## Band gap and electron affinity of films with (110) faces: Calculated Values

Calculated with PBE+D3 in GPAW 26.7.0, the band gap and electron affinity of 13 films with (110) faces are collected in the table below. All calculations use structures previously relaxed with PBEsol.

| crystal | crystal structure | film | band gap (eV) | electron affinity (eV) |
|---|---|---|---|---|
| CdTe(110) | zinc blende | 13.8 Å | 1.28 | 3.950 |
| InAs(110) | zinc blende | 10.7 Å | 0.67 | 4.167 |
| SnC(110) | zinc blende | 7.1 Å, H-capped | 2.17 | 2.419 |
| ZnSnSbAs(110) | – | 9 Å, As at the surface | 0.31 | 4.414 |
| AlAs(110) | zinc blende | 6.0 Å | 0.26 | 5.076 |
| CdO(110) | zinc blende | 9.0 Å | 0.53 | 5.134 |
| Ga2AsP(110) | I-42d | 5.9 Å | 0.28 | 4.892 |
| ZnSe(110) | – | 12 Å, Se at the surface | 1.83 | 3.813 |
| MgCdSe2(110) | I-42d | 17.0 Å | 1.87 | 4.146 |
| LiCl(110) | rock salt | 12.6 Å | 5.21 | 1.154 |
| ZnCl2(110) | I-42d | 5.8 Å | 4.36 | 2.973 |
| InCuSe2(110) | I-42d | 8.2 Å | 0.68 | 4.317 |
| Cd2SeS(110) | P4/mmm | 5.5 Å | 0.78 | 4.565 |

Where the electron affinity is larger, the band gap is usually smaller. Compare CdO(110) with Ga2AsP(110): the electron affinity is 5.134 eV against 4.892 eV, while the band gap is 0.53 eV against 0.28 eV, so CdO(110) has the larger band gap despite the larger electron affinity. At 5.134 eV, the electron affinity of CdO(110) is the largest in the set, and at 1.154 eV, that of LiCl(110) is the smallest.